# Crystals of space group P4/mmm: formation energy, mean nearest-neighbour distance and density

For 10 crystals of space group P4/mmm, the table gives the formation energy, mean nearest-neighbour distance and density that SevenNet-0 calculations in SevenNet yield. We take the mean atomic mass from the chemical formula. No calculation is needed for it.

| crystal | formation energy (eV/atom) | mean atomic mass (u) | mean nearest-neighbour distance (Å) | density (g/cm³) |
|---|---|---|---|---|
| BaAl2SnO6 | -2.26 | 40.6 | 2.0430 | 6.0 |
| HfTi3N4 | -1.79 | 47.3 | 2.1203 | 7.7 |
| Ba2TiTaO6 | -3.06 | 59.9 | 2.1894 | 7.2 |
| TaNbPb2O6 | -2.02 | 78.4 | 2.1937 | 9.5 |
| LiZr2SbO6 | -2.30 | 40.7 | 2.2234 | 4.8 |
| Sr2ZrSnO6 | -2.73 | 48.1 | 2.2355 | 5.6 |
| CoPt6Si | -0.22 | 157.2 | 2.6430 | 17.5 |
| Nb6PdPt | -0.20 | 107.4 | 2.8336 | 10.2 |
| Cs2CdPbBr6 | -1.38 | 106.5 | 3.0743 | 4.5 |
| Ag2IBr | -0.13 | 105.6 | 3.1608 | 6.9 |

- Crystals with a higher mean atomic mass mostly have a larger mean nearest-neighbour distance as well.
- The tendency does not hold for CoPt6Si and Ag2IBr. Although CoPt6Si has a higher mean atomic mass (157.2 u against 105.6 u), its mean nearest-neighbour distance is smaller than that of Ag2IBr (2.6430 Å against 3.1608 Å).
- Compare Ba2TiTaO6 with LiZr2SbO6 as well. Here the higher mean atomic mass belongs to Ba2TiTaO6 (59.9 u, while LiZr2SbO6 has 40.7 u), and still Ba2TiTaO6 shows a smaller mean nearest-neighbour distance, namely 2.1894 Å against 2.2234 Å.
- The smallest mean nearest-neighbour distance belongs to BaAl2SnO6 (2.0430 Å), the largest mean nearest-neighbour distance to Ag2IBr (3.1608 Å).

Calculations of this kind do not show whether all of these crystals can be made, and some of them exist only on paper.